Results for crystals of space group I4/m that contain oxygen: band gaps

I ran LAK calculations in VASP 6.6.1 for 14 crystals of space group I4/m that contain oxygen, and the table gives the resulting band gaps. The crystal structures had been relaxed with PBE before these calculations. The mean atomic mass did not need a calculation and simply followed from the chemical formula.

| crystal | band gap (eV) | mean atomic mass (u) |
|---|---|---|
| Sr2TiSnO6 | 3.597 | 44 |
| Sr2ZrTiO6 | 3.216 | 41 |
| Sr2HfTiO6 | 3.291 | 50 |
| TaPb2BiO6 | 1.909 | 90 |
| La2AlFeO6 | 1.860 | 46 |
| Sr2TiRuO6 | 0.000 | 42 |
| MgMoPb2O6 | 1.884 | 63 |
| Na4PtO4 | 0.000 | 39 |
| Sr2TaBiO6 | 3.286 | 66 |
| VO2 | 0.000 | 28 |
| Sr2ScVO6 | 1.774 | 37 |
| Na4TaO4 | 0.000 | 37 |
| Na4IrO4 | 0.000 | 39 |
| Sr2ZrHfO6 | 4.520 | 54 |

There was a general tendency for a larger band gap to go with a higher mean atomic mass. One exception was Sr2TiSnO6: its band gap was larger than that of TaPb2BiO6 (3.597 eV against 1.909 eV), yet its mean atomic mass was lower (44 u against 90 u). With almost equal band gap, 1.909 eV for TaPb2BiO6 and 1.884 eV for MgMoPb2O6, the two still differed clearly in mean atomic mass, 90 u against 63 u.